I ran PBEsol calculations in the unnamed plane-wave code for 16 crystals that contain yttrium, and the table collects the resulting transverse speed of sound and Fermi velocity.

```
crystal   structure  transverse speed of sound (km/s)  mean Fermi velocity (×10⁵ m/s)
SmY       NiAs type                             1.725                             0.7
YZrHf2         Pmm2                             2.305                             2.8
Y2ZnPt       P4/mmm                             2.139                             4.6
LuYCu2      Heusler                             2.206                             5.4
YB2          P6/mmm                             5.575                             6.0
YHfC2          R-3m                             3.645                             6.0
YAu       CsCl type                             1.747                             6.1
YH2        fluorite                             3.450                             6.3
YC2          P6/mmm                             4.190                             6.3
YPb3     Cu3Au type                             1.075                             6.5
YInCu2      Heusler                             2.339                             6.8
YBi       rock salt                             1.998                             7.4
YAl3     Cu3Au type                             4.177                             7.9
YCd3          Fm-3m                             1.816                             8.2
YZrN2          R-3m                             4.848                             8.4
YSe       rock salt                             2.389                             8.5
```

The highest Fermi velocity in the table belongs to YSe, at 8.5 ×10⁵ m/s, and the lowest to SmY, at 0.7 ×10⁵ m/s. The Fermi velocity tells me little about the transverse speed of sound here. The two do not seem to be related in any clear way. For YHfC2 and YAu, the Fermi velocities of 6.0 ×10⁵ m/s and 6.1 ×10⁵ m/s are practically the same, while the transverse speeds of sound of 3.645 km/s and 1.747 km/s differ clearly.